Computed surface energy and density of states near the Fermi level across films with (001) faces that contain nitrogen

All 7 films with (001) faces that contain nitrogen in the table were run with PBE in Quantum ESPRESSO 7.5, and the columns give surface energy and density of states near the Fermi level.

| crystal | crystal structure | film | surface energy (J/m²) | DOS within 0.2 eV of the Fermi level (states/eV per atom) |
|---|---|---|---|---|
| Sc5PN4(001) | I4/m | 7.1 Å | 0.698 | 0.02 |
| HfTi2N3(001) | Immm | 18.5 Å | 2.623 | 0.43 |
| Ti3CN2(001) | Immm | 13.6 Å | 2.584 | 0.40 |
| TiNbN2(001) | I4_1/amd | 4.3 Å | 1.155 | 0.65 |
| ZrN(001) | rock salt | 11.5 Å | 1.372 | 0.36 |
| ZrHf2CN2(001) | I4/mmm | 6.9 Å | 1.302 | 0.26 |
| ZrTi4N5(001) | I4/m | 8.7 Å | 1.248 | 0.48 |

There's no obvious connection between surface energy and density of states near the Fermi level in these numbers.